## Computed distance to the site's neighbours and change in volume per atom of point defects in crystals that contain niobium

The following table presents the distance to the site's neighbours and change in volume per atom of 8 point defects in crystals that contain niobium, as calculated with PBE using VASP.

| crystal | crystal structure | defect | mean distance to neighbours (Å) | change in volume (%) |
|---|---|---|---|---|
| TaNbAl10 | P312 | 10% Sn | 2.939 | 4.573 |
| Li2NbAsO6 | R3 | Sn-doped, cell of 40 atoms | 2.096 | 3.238 |
| Ta2Nb2AsP3 | Cm | 16.7% Hf | 2.602 | 0.991 |
| ScHf2Nb | Pmm2 | 6.25% Na | 3.158 | 0.251 |
| TiNbN2 | Pmm2 | Ta-doped, cell of 32 atoms | 2.195 | 0.038 |
| NbSi2 | P6_422 | Ta-doped, cell of 27 atoms | 2.717 | -0.044 |
| Nb3Pb | Pm-3n | 25% In | 2.966 | -0.639 |
| ZrNbCN | P4/mmm | 12.5% V | 2.195 | -1.908 |

The largest distance to the site's neighbours in the table belongs to ScHf2Nb with 6.25% Na, with 3.158 Å. The smallest distance to the site's neighbours is that of Sn-doped Li2NbAsO6, with 2.096 Å. No evident connection between the distance to the site's neighbours and the change in volume per atom can be discerned in these data. The crystals TaNbAl10 with 10% Sn and Nb3Pb with 25% In are almost equal in distance to the site's neighbours (2.939 Å and 2.966 Å) but distinctly different in change in volume per atom (4.573 % and -0.639 %).